## Calculated band gaps of crystals of space group Imma

The band gaps given here for 6 crystals of space group Imma are results of r2SCAN calculations run in the unnamed code. The mean atomic mass is fixed by the formula of each crystal.

| crystal | band gap (eV) | mean atomic mass (u) |
|---|---|---|
| SiO2 | 6.19 | 20 |
| GdCu2 | 0.00 | 95 |
| Al2NiO4 | 2.60 | 25 |
| LaGaO3 | 4.19 | 51 |
| CO2 | 4.96 | 15 |
| LaTiO2N | 1.27 | 47 |

Of all entries, SiO2 has the largest band gap (6.19 eV) and GdCu2 the smallest band gap (0.00 eV). As a tendency, the mean atomic mass and the band gap move in opposite directions. Compared with CO2, SiO2 goes against the tendency. Its mean atomic mass is higher (20 u against 15 u), but its band gap is larger (6.19 eV against 4.96 eV).